This table holds calculated values for 6 crystals of space group Cm. It gives their isotopically pure lattice thermal conductivity at 300 K and lattice parameter b. PET-MAD-S 1.6 in UPET 0.3.1 was used. Some of these crystals exist only on paper. Calculations of this kind do not show which ones can be made.

| crystal | lattice thermal conductivity at 300 K, single isotopes (W/(m K)) | b (Å) |
|---|---|---|
| Al2GaSb2As | 26.8 | 4.238 |
| Al2GaSb2P | 24.1 | 4.178 |
| ZnGaAgSe3 | 2.4 | 4.007 |
| ZnGaCuSe3 | 6.8 | 3.971 |
| AlInBAs3 | 22.8 | 3.827 |
| AlInBP3 | 26.5 | 3.669 |

The isotopically pure lattice thermal conductivity at 300 K ranges from 2.4 W/(m K) for ZnGaAgSe3 to 26.8 W/(m K) for Al2GaSb2As. No clear tendency connects the lattice parameter b with the isotopically pure lattice thermal conductivity at 300 K in these crystals.